**Table of crystals of space group R-3m that contain indium with their density and volume per atom**

Here are 13 crystals of space group R-3m that contain indium with their density and volume per atom. The values come from PET-OMAD-S calculations run in UPET 0.3.1. The mean atomic mass isn't a calculated result. It follows directly from the formula.

| crystal | mean atomic mass (u) | density (g/cm³) | volume per atom (Å³) |
|---|---|---|---|
| Sc2InBN4 | 33.9 | 5.61 | 10.05 |
| AlInO2 | 43.4 | 6.17 | 11.69 |
| YSc2InN4 | 43.7 | 5.92 | 12.26 |
| Sc2GaIn2N5 | 45.9 | 6.72 | 11.36 |
| Al5In2 | 52.1 | 4.54 | 19.04 |
| InSbO2 | 67.1 | 6.71 | 16.62 |
| AlIn | 70.9 | 5.55 | 21.23 |
| NaInSe2 | 73.9 | 5.15 | 23.83 |
| GaInSe2 | 85.6 | 6.32 | 22.51 |
| InCu | 89.2 | 8.57 | 17.28 |
| In2SbCl | 96.7 | 5.75 | 27.95 |
| InSbTe2 | 122.9 | 6.68 | 30.54 |
| Sr2InTlHg4 | 162.1 | 10.33 | 26.06 |

At the top end for volume per atom is InSbTe2 with 30.54 Å³. At the bottom is Sc2InBN4 with 10.05 Å³. Crystals with a higher mean atomic mass mostly have a larger volume per atom as well, though not in every case. One exception is InCu compared with AlIn: the mean atomic mass of InCu is higher (89.2 u against 70.9 u), but its volume per atom is smaller, at 17.28 Å³ against 21.23 Å³.